The minimum direct gap and formation energy of 10 crystals of space group Cmc2_1 are tabulated below. I obtained them from calculations with PBEsol, carried out in VASP 6.6.1. The mean atomic mass in the table is not a calculated result. It follows directly from the chemical formula.

| crystal | minimum direct gap (eV) | mean atomic mass (u) | formation energy (eV/atom) |
|---|---|---|---|
| Sc2TiO5 | 3.3 | 27 | -3.483 |
| Ca2Nb2O7 | 3.1 | 34 | -3.036 |
| Li2S3 | 1.8 | 22 | -0.740 |
| Na2S3 | 1.4 | 28 | -0.694 |
| K2S3 | 1.3 | 35 | -0.831 |
| Ga3AsN2 | 1.3 | 52 | -0.363 |
| Ba2PbP2 | 0.6 | 109 | -0.769 |
| BaSr2Sb2 | 0.5 | 111 | -1.004 |
| GaIn2N3 | 0.3 | 57 | -0.217 |
| In3P2N | 0.3 | 70 | -0.097 |

In general, a higher mean atomic mass goes with a smaller minimum direct gap in this set, with some exceptions. Not every crystal fits. Compared with GaIn2N3, Ba2PbP2 has a higher mean atomic mass (109 u versus 57 u) but a larger minimum direct gap (0.6 eV versus 0.3 eV).

Crystals that contain nitrogen (3 of them) average 0.6 eV in minimum direct gap, while the remaining ones average 1.7 eV. I see a steady decrease of the minimum direct gap in Li2S3 1.8 eV, Na2S3 1.4 eV, K2S3 1.3 eV, where one element moves down its group from one crystal to the next.